Each row of the table is one of 6 films that contain oxygen. The columns give electron affinity, ionisation energy and band gap, calculated with rVV10 and the program VASP. The crystal structures were relaxed beforehand with r2SCAN.

```
crystal         crystal structure    film  electron affinity (eV)  ionisation energy (eV)  band gap (eV)
LiInO2(110)              I4_1/amd   4.6 Å                   4.222                    5.16            0.9
Ba2SnPbO6(100)               I4/m   5.9 Å                   4.312                    5.34            1.0
SrSO3(010)                 P2_1/m  10.5 Å                   1.935                    5.94            4.0
In2O3(0001)                  R-3c  12.1 Å                   5.137                    6.33            1.2
HfTiO4(010)              P2_12_12   5.1 Å                   3.985                    6.83            2.8
ThGeO4(110)              I4_1/amd  12.8 Å                   3.795                    7.17            3.4
```

There is a general trend between the band gap and the ionisation energy. It is not strict, but a larger band gap mostly means a higher ionisation energy. An exception to the trend: SrSO3(010) has a larger band gap than HfTiO4(010) (4.0 eV against 2.8 eV), but a lower ionisation energy (5.94 eV against 6.83 eV). Of all the crystals, ThGeO4(110) has the highest ionisation energy, with 7.17 eV. At the other end stands LiInO2(110), with 5.16 eV.